Computed volume per atom and density of crystals of two elements

The volume per atom and density in the following table were computed in UPET with PET-OMAD-S, for 11 crystals of two elements. The mean atomic mass column does not come from the calculations but from the chemical formula.

| crystal | volume per atom (Å³) | mean atomic mass (u) | density (g/cm³) |
|---|---|---|---|
| Na2Se (Pn-3m) | 40.431 | 41.7 | 1.711 |
| BaF2 (Pnma) | 17.584 | 58.4 | 5.519 |
| GeC (Cm) | 12.313 | 42.3 | 5.707 |
| CuSi (CsCl type) | 12.938 | 45.8 | 5.880 |
| V3Cr (Fm-3m) | 12.380 | 51.2 | 6.868 |
| Zr5Te4 (I4/m) | 24.392 | 107.4 | 7.311 |
| Ga3Ru (P4_2/mnm) | 17.323 | 77.6 | 7.434 |
| Au3Si (Fm-3m) | 16.622 | 154.7 | 15.460 |
| AgAu3 (I4/mmm) | 16.857 | 174.7 | 17.209 |
| Ta2W (Fmmm) | 16.911 | 181.9 | 17.863 |
| TaAu2 (I4/mmm) | 16.864 | 191.6 | 18.868 |

The volume per atom ranges from 12.313 Å³ for GeC to 40.431 Å³ for Na2Se. In this table, the density and the volume per atom are not related in any clear way. In g/cm³, the density is 1.6605 times the mean atomic mass in u, divided by the volume per atom in Å³.